# Calculated density of states near the Fermi level and defect formation energy for aluminium vacancies

Here are 10 aluminium vacancies. The columns show density of states near the Fermi level and defect formation energy. These are calculated values. The method is PBEsol, and the program is VASP 6.6.1.

```
crystal   crystal structure                                                                 defect  DOS within 0.4 eV of the Fermi level (states/eV per atom)  defect formation energy (eV)
AlB2AsP2                 Cm  Al vacancy, +3% biaxial strain in the (10-10) plane, cell of 23 atoms                                                      0.159                        −0.830
NbAl6W                 Cmmm                             Al vacancy (site 2 of 3), cell of 31 atoms                                                      0.178                         1.102
MgAl2Cu                Cmcm                                           Al vacancy, cell of 31 atoms                                                      0.309                         1.730
Al3Cu                 P-3m1                           Al vacancy (next to 12 Al), cell of 35 atoms                                                      0.369                         0.779
Al4CuPt                I422                                           Al vacancy, cell of 23 atoms                                                      0.380                         1.624
Al7Ga                  Cmmm                  Al vacancy (next to 11 Al and 1 Ga), cell of 31 atoms                                                      0.408                         0.770
Al7Co                 P-6m2                             Al vacancy (site 1 of 4), cell of 31 atoms                                                      0.527                         1.946
TiAl2                  Cmmm                             Al vacancy (site 3 of 3), cell of 35 atoms                                                      0.560                         1.905
Zr2Al              P6_3/mmc                                           Al vacancy, cell of 35 atoms                                                      1.008                         1.970
AlCoNiRu              F-43m                                           Al vacancy, cell of 31 atoms                                                      1.347                         3.369
```

There is a trend here. Where the density of states near the Fermi level is higher, the defect formation energy is mostly higher as well. Not every pair fits. The Al vacancy in Al7Ga has the higher density of states near the Fermi level, 0.408 states/eV per atom compared with 0.309 states/eV per atom for the Al vacancy in MgAl2Cu. Its defect formation energy, 0.770 eV, is lower than the 1.730 eV of the Al vacancy in MgAl2Cu.

All defects here carry no charge. Atoms are exchanged with the pure elements.